The table lists the distance to the site's neighbours, maximum gap near the Fermi level, substitution energy and change in volume per atom of 9 phosphorus-doped crystals that contain oxygen. All values were calculated with r2SCAN in the unnamed code.

```
crystal    crystal structure                     defect  mean distance to neighbours (Å)  max. gap near the Fermi level (eV)  substitution energy (eV)  change in volume (%)
ZnO                 wurtzite  P-doped, cell of 48 atoms                           2.0085                               1.115                     2.683                   1.1
BiVO4                 I4_1/a  P-doped, cell of 24 atoms                           2.5163                               1.861                     0.769                   2.1
ZnSiO3                  Imm2  P-doped, cell of 50 atoms                           2.2143                               1.065                     6.253                   3.8
In2Ge2O7               Fd-3m  P-doped, cell of 44 atoms                           2.2915                               0.265                     6.824                   4.2
Sr3Al2O6              I4/mmm  P-doped, cell of 44 atoms                           2.2364                               1.212                     7.849                   4.3
Mg2ZnCdO4             P4/mmm  P-doped, cell of 32 atoms                           2.3879                               0.333                     7.123                   4.7
Al2O3                   R-3c  P-doped, cell of 40 atoms                           2.1886                               3.024                    10.828                   5.0
LiNbO3                   R-3  P-doped, cell of 40 atoms                           2.5828                               1.281                     6.696                   6.9
InHO2                 Pmn2_1  P-doped, cell of 32 atoms                           1.9304                               1.022                     6.069                   7.1
```

P-doped Al2O3 has the largest maximum gap near the Fermi level in the table, at 3.024 eV. P-doped In2Ge2O7 has the smallest, at 0.265 eV. The table shows no clear relation between the maximum gap near the Fermi level and the distance to the site's neighbours.